None of the values below were measured. The mean nearest-neighbour distance, surface energy and density of states near the Fermi level of these 8 films with (10-11) faces were calculated with PBE in the unnamed plane-wave code.

| crystal | crystal structure | film | mean nearest-neighbour distance (Å) | surface energy (J/m²) | DOS within 0.2 eV of the Fermi level (states/eV per atom) |
|---|---|---|---|---|---|
| Sn4As3(10-11) | R-3m | 7.2 Å | 2.78 | 0.4 | 0.296 |
| PtAs2(10-11) | P-3m1 | 10.5 Å | 2.50 | 0.5 | 0.423 |
| CuAu4(10-11) | R-3m | 7.6 Å | 2.72 | 0.9 | 0.326 |
| NbFe6Ge6(10-11) | P6/mmm | 3.8 Å | 2.41 | 1.3 | 0.858 |
| TiCo6Ge6(10-11) | P6/mmm | 3.8 Å | 2.32 | 1.4 | 1.112 |
| Ni2Cu3(10-11) | R-3m | 8.7 Å | 2.46 | 1.9 | 0.868 |
| Co6MoSi6(10-11) | P6/mmm | 11.0 Å | 2.33 | 2.1 | 0.757 |
| Os(10-11) | hcp | 12.5 Å | 2.64 | 3.5 | 0.851 |

Where the mean nearest-neighbour distance is larger, the density of states near the Fermi level is mostly lower. The tendency has exceptions, among them Ni2Cu3(10-11) and Co6MoSi6(10-11). Although the mean nearest-neighbour distance of Ni2Cu3(10-11) is larger, at 2.46 Å against 2.33 Å, its density of states near the Fermi level is higher: 0.868 states/eV per atom against 0.757 states/eV per atom. Take TiCo6Ge6(10-11) and Co6MoSi6(10-11). Their mean nearest-neighbour distances almost coincide at 2.32 Å and 2.33 Å, but their densities of states near the Fermi level, 1.112 states/eV per atom and 0.757 states/eV per atom, are clearly apart. Sn4As3(10-11) tops the list for mean nearest-neighbour distance with 2.78 Å, while TiCo6Ge6(10-11) comes last with 2.32 Å.